### Computed defect formation energy and outward shift of the neighbours for point defects in crystals that contain aluminium

The table below lists the defect formation energy and outward shift of the neighbours of 12 point defects in crystals that contain aluminium, as calculated with PBE in VASP 6.6.1.

\begin{tabular}{lrrrr}
\hline
crystal & crystal structure & defect & defect formation energy (eV) & mean outward shift of neighbours (Å) \\
\hline
BaAl5O9 & P6\_3/mmc & Al vacancy (4-fold site), cell of 29 atoms & 12.442 & 0.219 \\
AlGaSbAs & Pmm2 & As-on-Ga antisite, cell of 32 atoms & 1.349 & 0.107 \\
BaAl4PbTe8 & P422 & Al vacancy (site 1 of 2), cell of 27 atoms & 3.488 & 0.121 \\
Al3GaSb3As & R3m & Sb vacancy (next to 1 Al and 3 Ga), cell of 31 atoms & 2.640 & -0.159 \\
MgZnAl4O8 & Cm & O vacancy (site 4 of 8), cell of 27 atoms & 4.023 & -0.078 \\
AlGaIn2Sb4 & Pmm2 & Sb vacancy (next to 2 Al and 2 In), cell of 31 atoms & 2.583 & -0.085 \\
VAlC2 & P3m1 & Al-on-V antisite (5-fold site), cell of 32 atoms & 0.928 & 0.064 \\
Al2Ga3Sb5 & Cm & Al-on-Ga antisite (site 3 of 3), cell of 30 atoms & -0.009 & 0.004 \\
Al4CoNiRu2 & R-3m & Co-on-Ru antisite, cell of 32 atoms & 0.321 & -0.029 \\
Al2GaAs2P & Imm2 & As vacancy, cell of 29 atoms & 3.742 & -0.209 \\
Al4CuPt & I422 & Al-on-Cu antisite, cell of 24 atoms & 0.385 & 0.066 \\
Al3CuAg2 & P3m1 & Cu vacancy, cell of 23 atoms & 0.826 & -0.030 \\
\hline
\end{tabular}

Of the crystals in the table, the Al vacancy in BaAl5O9 has the largest outward shift of the neighbours, at 0.219 Å, and the As vacancy in Al2GaAs2P has the smallest, at -0.209 Å. Within this set of crystals, the outward shift of the neighbours shows no evident dependence on the defect formation energy. For the 5 crystals in the table that contain gallium, the mean outward shift of the neighbours amounts to -0.068 Å. The remaining crystals average 0.048 Å. The energies listed are for neutral defects, where atoms are exchanged with the pure elements.